Computed density, mean nearest-neighbour distance and formation energy of selected crystals that contain tantalum

The following entries cover 16 crystals that contain tantalum. Their density, mean nearest-neighbour distance and formation energy are calculated values, obtained with optB86b-vdW in VASP.

```
crystal	structure	density (g/cm³)	mean nearest-neighbour distance (Å)	formation energy (eV/atom)
TiTaNbAl5	P4/mmm	5.8	2.80	-0.34
Ta5NbC3	P31m	13.8	2.19	-0.63
TaWMoP3	P3m1	10.3	2.47	-0.67
TaMo3	P4/mmm	12.1	2.75	-0.12
Ta2NbN3	Amm2	12.6	2.22	-1.35
Ta2Nb2AsP3	C2	9.2	2.54	-0.90
TaAg4	I4/m	11.9	2.84	0.35
Ti2TaC3	P-3m1	8.3	2.18	-0.92
TaAlFe2	Heusler	10.5	2.54	-0.50
TaNbTe8	P422	7.3	2.89	-0.28
Ta2VN3	R32	12.4	2.17	-1.36
TaNbMo6	P4/mmm	11.0	2.75	-0.10
TaN	P-62m	14.2	2.09	-1.37
HfTa3Si2Ge2	Pm	11.7	2.59	-0.31
Ta3Au	Pm-3n	17.4	2.68	-0.05
TaAg2Pt2	Cm	16.1	2.75	-0.25
```

A larger mean nearest-neighbour distance generally goes with a higher formation energy in this table, with some exceptions. Compared with Ta3Au, TiTaNbAl5 has the larger mean nearest-neighbour distance (2.80 Å against 2.68 Å) and yet the lower formation energy (-0.34 eV/atom against -0.05 eV/atom).

Another exception concerns TaNbTe8 and TaNbMo6. Of the two, TaNbTe8 has the larger mean nearest-neighbour distance, 2.89 Å as opposed to 2.75 Å, whereas its formation energy is lower: -0.28 eV/atom for TaNbTe8 and -0.10 eV/atom for TaNbMo6. Crystals that contain nitrogen, 3 in number, show a mean formation energy of -1.36 eV/atom, compared with -0.36 eV/atom for the rest. Of the crystals listed, TaAg4 has the highest formation energy, at 0.35 eV/atom, and TaN the lowest, at -1.37 eV/atom.